## Crystals of three elements and their formation energy and net spin moment per atom

Here we have 6 crystals of three elements, and for each one the table lists the formation energy and net spin moment per atom, which we calculated with PBE+U in VASP.

```
crystal,structure,formation energy (eV/atom),net moment per atom (μB)
Gd3Al8Rh3,Immm,-0.69,1.56
V2PdO6,R3,-1.74,0.07
Cr3NiO7,R-3,-1.79,0.73
BaCr2O5,C2/m,-2.35,0.50
TlFeF4,C2/c,-2.50,0.00
Mn2P2O7,C2/m,-2.59,0.00
```

Among these crystals, Gd3Al8Rh3 has the highest formation energy, −0.69 eV/atom, while Mn2P2O7 has the lowest, −2.59 eV/atom. There's a tendency here. Where the net spin moment per atom is larger, the formation energy is usually higher as well. Not every crystal fits, though. Cr3NiO7 has a net spin moment per atom of 0.73 μB against 0.07 μB for V2PdO6, but its formation energy, at −1.79 eV/atom, is lower than the −1.74 eV/atom of V2PdO6.